# A table of maximum atomic spin moment and gap between filled and empty levels for point defects in crystals that contain lithium

The table below lists the maximum atomic spin moment and gap between filled and empty levels of 11 point defects in crystals that contain lithium, all calculated with r2SCAN+rVV10 in the unnamed plane-wave code. For the record, r2SCAN was used to relax the crystal structures before these values were calculated.

| crystal | crystal structure | defect | max. spin moment of an atom (μB) | gap between filled and empty levels (eV) |
|---|---|---|---|---|
| Li2CuWMoO8 | P1 | Li vacancy (site 1 of 2), cell of 25 atoms | 0.712 | 0.02 |
| LiCoO2 | R-3m | Co vacancy, cell of 27 atoms | 0.326 | 0.26 |
| LiCr3O8 | Pnnm | O interstitial, cell of 49 atoms | 2.298 | 1.28 |
| LiNbO3 | R3c | Rh-doped, cell of 40 atoms | 0.917 | 0.00 |
| Li4Nb3Mn3Te2O16 | Cm | Li vacancy (site 1 of 4), cell of 27 atoms | 4.057 | 0.78 |
| LiSiBO4 | I-4 | Ni-doped, cell of 35 atoms | 1.899 | 1.74 |
| Li6BrClO2 | P4/mmm | Ni-doped, cell of 30 atoms | 0.780 | 1.04 |
| LiLa2FeO6 | R-3 | Li interstitial, cell of 41 atoms | 2.413 | 0.00 |
| LiF | rock salt | F vacancy, cell of 31 atoms | 0.017 | 1.87 |
| BaLi2GeS4 | I-42m | Ba vacancy, cell of 31 atoms | 0.122 | 0.00 |
| Li2MnO3 | C2/m | P-doped, cell of 36 atoms | 2.523 | 0.85 |

For these crystals, maximum atomic spin moment and gap between filled and empty levels do not follow each other in any clear way. At the top end of the maximum atomic spin moment range sits the Li vacancy in Li4Nb3Mn3Te2O16 with 4.057 μB, and at the bottom end sits the F vacancy in LiF with 0.017 μB.